### Films with (100) faces: electron affinity, band gap and ionisation energy

The electron affinity, band gap and ionisation energy of 8 films with (100) faces follow. They were calculated with SIESTA 5.4.2, using AM05. The atomic positions and cells were relaxed with r2SCAN before this step.

```
crystal          crystal structure              film  electron affinity (eV)  band gap (eV)  ionisation energy (eV)
YAl2N3(100)                 P2_1/m            11.1 Å                     2.2          0.145                   2.358
GaIn2Sb3(100)                 Imm2             6.8 Å                     4.2          0.285                   4.479
In2CuAsSe2(100)              I-4m2             4.2 Å                     4.1          0.626                   4.711
Al4GaSb5(100)                 Imm2             8.7 Å                     3.8          0.800                   4.636
Si3Sn(100)                    C2/m  13.2 Å, H-capped                     3.7          0.849                   4.513
GeSnO4(100)                  I-4m2             5.8 Å                     5.0          1.175                   6.131
Sc3InN4(100)                I4/mmm             9.0 Å                     2.5          1.201                   3.698
BaZn2P2(100)                I4/mmm             4.0 Å                     2.1          1.227                   3.309
```

Of all entries, GeSnO4(100) has the highest ionisation energy: 6.131 eV. At the other end is YAl2N3(100), with 2.358 eV. The electron affinity and the ionisation energy tend to rise together. A larger electron affinity usually comes with a higher ionisation energy. Not every pair fits. For GaIn2Sb3(100) the electron affinity is 4.2 eV and the ionisation energy is 4.479 eV. For Al4GaSb5(100) they are 3.8 eV and 4.636 eV. The ionisation energy of GaIn2Sb3(100) is lower, although its electron affinity is larger.